The table below lists the work function and density of states near the Fermi level of 6 films with (111) faces that contain molybdenum, all of which I calculated with PBEsol in the unnamed code.

| crystal | film | work function (eV) | DOS within 0.2 eV of the Fermi level (states/eV per atom) |
|---|---|---|---|
| Nb2Mo9(111) | 10 Å, Nb at the surface | 3.6 | 1.007 |
| Mo(111) | 10 Å, Mo at the surface | 4.1 | 0.740 |
| Ag2Mo9(111) | 10 Å, Ag at the surface | 4.2 | 0.906 |
| W2Mo9(111) | 10 Å, W at the surface | 4.3 | 0.689 |
| Mo3Se2O4(111) | 8 Å, Se at the surface | 4.9 | 0.549 |
| Mo3S2O4(111) | 8 Å, S at the surface | 5.5 | 0.667 |

On the whole, the work function is smaller where the density of states near the Fermi level is higher. The work function of Ag2Mo9(111) is larger than that of Mo(111) (4.2 eV against 4.1 eV), even though Ag2Mo9(111) has the higher density of states near the Fermi level (0.906 states/eV per atom against 0.740 states/eV per atom). The work function ranges from 3.6 eV for Nb2Mo9(111) to 5.5 eV for Mo3S2O4(111).